## Summary of computed Fermi velocity and density for crystals of two elements

Calculations with LAK, carried out in VASP 6.6.1, gave the Fermi velocity and density of 10 crystals of two elements shown in the table.

| crystal | structure | mean Fermi velocity (×10⁵ m/s) | density (g/cm³) |
|---|---|---|---|
| VSi2 | I4/mmm | 5.5 | 4.665 |
| PdSi2 | fluorite | 8.2 | 5.490 |
| AlCu2 | I4/mmm | 11.3 | 6.668 |
| Al3Pt | P2/m | 7.0 | 6.790 |
| MoP | NiAs type | 6.0 | 7.132 |
| AlNi3 | Fm-3m | 3.0 | 7.354 |
| MoAs | NiAs type | 5.6 | 8.534 |
| Ni3Sn | Fm-3m | 4.6 | 9.252 |
| NiRu3 | Pmm2 | 3.5 | 11.209 |
| TiAu | P4/nmm | 4.3 | 11.540 |

On the whole, the density and the Fermi velocity moved in opposite directions: crystals whose density was higher mostly had a lower Fermi velocity. For Al3Pt and VSi2, the relation was reversed: Al3Pt had the higher density (6.790 g/cm³, compared with 4.665 g/cm³), yet its Fermi velocity (7.0 ×10⁵ m/s) was higher than that of VSi2 (5.5 ×10⁵ m/s). The highest density in the set belonged to TiAu, at 11.540 g/cm³, while VSi2 had the lowest density, at 4.665 g/cm³.